### Band gaps of crystals of space group Imm2

These are calculated values, not measured ones: band gaps for 12 crystals of space group Imm2, computed with PBE0 using VASP 6.6.1. The crystal structures were relaxed with r2SCAN beforehand, and these calculations use those geometries. The mean atomic mass column needs no calculation, since it is fixed by the formula.

<table>
<tr><th>crystal</th><th>band gap (eV)</th><th>mean atomic mass (u)</th></tr>
<tr><td>Cd2HgTe2S</td><td>1.525</td><td>119</td></tr>
<tr><td>GaBiTeS2</td><td>2.354</td><td>94</td></tr>
<tr><td>Cd5Te2Se2S</td><td>1.930</td><td>101</td></tr>
<tr><td>CdHg2TeSeS</td><td>0.377</td><td>125</td></tr>
<tr><td>In3As2P</td><td>1.320</td><td>88</td></tr>
<tr><td>Hg3TeSeS</td><td>0.664</td><td>140</td></tr>
<tr><td>Mg5Te2Se2S</td><td>3.486</td><td>57</td></tr>
<tr><td>Ga2Te3</td><td>1.636</td><td>104</td></tr>
<tr><td>Al5As3P2</td><td>2.690</td><td>42</td></tr>
<tr><td>Ga2Se3</td><td>2.235</td><td>75</td></tr>
<tr><td>Ga5As3P2</td><td>2.469</td><td>64</td></tr>
<tr><td>CdHg4S5</td><td>1.235</td><td>108</td></tr>
</table>

The band gap and the mean atomic mass tend to move in opposite directions in this table. The trend breaks for Cd5Te2Se2S and In3As2P. Although Cd5Te2Se2S has the larger band gap of the two (1.930 eV and 1.320 eV), its mean atomic mass is higher, at 101 u against 88 u. Whether every one of these crystals can actually be made is not something these calculations tell you. Some are known only on paper.